Here we compare 19 films with (100) faces by their surface energy and work function. All values come from calculations with PBEsol in GPAW.

| crystal | crystal structure | film | surface energy (J/m²) | work function (eV) |
|---|---|---|---|---|
| TiNiGe(100) | Pnma | 12.3 Å | 2.542 | 2.988 |
| YC2(100) | I4/mmm | 7.2 Å | 1.424 | 3.380 |
| TiTa(100) | Cmmm | 6.5 Å | 2.276 | 3.587 |
| SrMnCuAs2(100) | I-4m2 | 8.1 Å | 1.034 | 3.980 |
| CaZn2Ge2(100) | P4/nmm | 4.2 Å | 0.832 | 4.049 |
| HfMoN2(100) | Pnnm | 10.1 Å | 2.344 | 4.065 |
| InCo2Sb(100) | P2_1 | 9.9 Å | 1.349 | 4.237 |
| TiAl3(100) | I4/mmm | 3.8 Å | 1.932 | 4.302 |
| FeNi(100) | P4/nmm | 6.1 Å | 2.821 | 4.407 |
| TaWGe4(100) | Cmmm | 4.7 Å | 1.786 | 4.535 |
| MnAlGe(100) | P4/nmm | 3.8 Å | 1.651 | 4.542 |
| ZrHfAs4(100) | Pmn2_1 | 5.5 Å | 1.464 | 4.602 |
| InNi2Sb(100) | Pmn2_1 | 5.7 Å | 1.307 | 4.615 |
| PtIrGe2(100) | Pmn2_1 | 3.7 Å | 1.279 | 4.819 |
| CoPtSiGe(100) | P2_1 | 4.8 Å | 0.956 | 4.855 |
| TaNbN2(100) | Imm2 | 5.8 Å | 3.547 | 4.893 |
| NiPdSi2(100) | P2_1 | 13.5 Å | 1.062 | 4.927 |
| CoNiB2(100) | C2/m | 10.8 Å | 2.484 | 5.185 |
| IrSi(100) | Pnma | 5.5 Å | 2.836 | 5.244 |

The data give no clear link between the surface energy and the work function. If we average over the 3 crystals that contain titanium, we obtain a work function of 3.626 eV. The remaining crystals give 4.521 eV. The smallest work function belongs to TiNiGe(100) (2.988 eV), the largest work function to IrSi(100) (5.244 eV).